# Crystals that contain zinc: calculated mean nearest-neighbour distance, elastic constant C12 and longitudinal speed of sound

For 7 crystals that contain zinc, the mean nearest-neighbour distance, elastic constant C12 and longitudinal speed of sound were calculated with LDA using Quantum ESPRESSO 7.5 and are given below.

```
crystal      structure  mean nearest-neighbour distance (Å)  C12 (GPa)  longitudinal speed of sound (km/s)
Zn4TeO7          F-43m                               1.9055        144                               6.039
ZnHg2Te3         I-4m2                               2.7047         30                               3.120
YZn          CsCl type                               3.0054         59                               4.443
Mg3ZnO4           R-3m                               2.0810        106                               8.516
ZnAlGaSe4          I-4                               2.3955         34                               4.123
ZnS        zinc blende                               2.2924         73                               5.601
ZnO           P4_2/mnm                               1.9139        116                               5.817
```

- The largest mean nearest-neighbour distance belongs to YZn (3.0054 Å). The smallest belongs to Zn4TeO7 (1.9055 Å).
- As a tendency, the elastic constant C12 is lower for the crystals with a larger mean nearest-neighbour distance.
- YZn and ZnHg2Te3 run against this tendency. The mean nearest-neighbour distance is 3.0054 Å for YZn and 2.7047 Å for ZnHg2Te3, but the elastic constant C12 of YZn, 59 GPa, is higher than that of ZnHg2Te3, 30 GPa.